Calculated volume per atom and density of crystals of two elements

Set: 10 crystals of two elements. Quantities: volume per atom and density. Source: PBE+D2 calculations in ABINIT. Mean atomic mass is a property of the formula, not an output of the calculations.

| crystal | volume per atom (Å³) | density (g/cm³) | mean atomic mass (u) |
|---|---|---|---|
| SnO2 (P4_2/mnm) | 12.3 | 6.80 | 50.2 |
| BN (P6_3/mmc) | 8.4 | 2.44 | 12.4 |
| YB2 (P6/mmm) | 11.9 | 5.13 | 36.8 |
| CrB2 (P6/mmm) | 7.5 | 5.45 | 24.5 |
| TiSi (Cmmm) | 14.4 | 4.38 | 38.0 |
| ZrB2 (P6/mmm) | 10.1 | 6.20 | 37.6 |
| MoS2 (P-3m1) | 18.1 | 4.90 | 53.4 |
| TiAs (zinc blende) | 23.0 | 4.43 | 61.4 |
| TiB2 (P6/mmm) | 8.4 | 4.59 | 23.2 |
| CdSe (wurtzite) | 28.4 | 5.60 | 95.7 |

A larger volume per atom usually goes with a higher mean atomic mass in this table. Compare BN and CrB2. BN has the larger volume per atom, 8.4 Å³ against 7.5 Å³. Its mean atomic mass, 12.4 u, is still lower than the 24.5 u of CrB2. Mean volume per atom: 9.3 Å³ for the 5 crystals that contain boron, 19.2 Å³ for the others.